# Screening results: maximum gap near the Fermi level and outward shift of the neighbours for cadmium vacancies

Here are 9 cadmium vacancies with their maximum gap near the Fermi level and outward shift of the neighbours. Every value was computed with PBEsol, and the runs were done in the unnamed code.

| crystal | crystal structure | defect | max. gap near the Fermi level (eV) | mean outward shift of neighbours (Å) |
|---|---|---|---|---|
| BaSrCd4P4 | C2/m | Cd vacancy (site 1 of 2), cell of 29 atoms | 0.81 | 0.1 |
| Cd2AsP3 | C2 | Cd vacancy, cell of 23 atoms | 0.66 | 0.0 |
| MgCd5S6 | P3m1 | Cd vacancy (site 5 of 5), cell of 47 atoms | 1.29 | -0.1 |
| Cd5HgS6 | P3m1 | Cd vacancy (site 4 of 5), cell of 35 atoms | 0.66 | -0.1 |
| Cd8Te3Se5 | Cm | Cd vacancy (site 7 of 8), cell of 31 atoms | 0.59 | -0.2 |
| ZnCd2Hg2S5 | Cm | Cd vacancy (site 1 of 2), cell of 49 atoms | 0.56 | -0.2 |
| Zn2CdSe3 | P6_3mc | Cd vacancy, cell of 47 atoms | 0.87 | -0.3 |
| CdTe | zinc blende | Cd vacancy, cell of 31 atoms | 0.76 | -0.3 |
| Ga2CdTe4 | I-4 | Cd vacancy, cell of 34 atoms | 1.04 | -0.4 |

The maximum gap near the Fermi level spans from 0.56 eV for the Cd vacancy in ZnCd2Hg2S5 up to 1.29 eV for the Cd vacancy in MgCd5S6. Across this set, knowing the maximum gap near the Fermi level of a crystal says little about its outward shift of the neighbours.